## Calculated volume per atom and formation energy of crystals that contain oxygen

I run SevenNet-l3i5 calculations in SevenNet 0.13.0 for 6 crystals that contain oxygen, and the table shows the resulting volume per atom and formation energy. Unlike the other columns, the mean atomic mass follows directly from the formula.

\begin{tabular}{lrrrr}
\hline
crystal & structure & volume per atom (Å³) & formation energy (eV/atom) & mean atomic mass (u) \\
\hline
PbZrO3 & Pnma & 14.6 & -2.4263 & 69.28 \\
La4MgZnO8 & Cmmm & 14.0 & -2.9594 & 55.24 \\
Si3SnO8 & P2/m & 9.0 & -2.2554 & 27.58 \\
LiTiO2 & I4\_1/amd & 8.9 & -2.6327 & 21.70 \\
Ca2Mg2OF6 & Pmmn & 12.9 & -3.5154 & 23.52 \\
GeSnO4 & P2\_1/c & 10.2 & -1.4651 & 42.56 \\
\hline
\end{tabular}

The mean atomic mass and the volume per atom mostly go together. A higher mean atomic mass usually comes with a larger volume per atom. Against this tendency, Si3SnO8 has a higher mean atomic mass than Ca2Mg2OF6 (27.58 u against 23.52 u) and yet a smaller volume per atom (9.0 Å³ against 12.9 Å³). The volume per atom is largest for PbZrO3, at 14.6 Å³, and smallest for LiTiO2, at 8.9 Å³.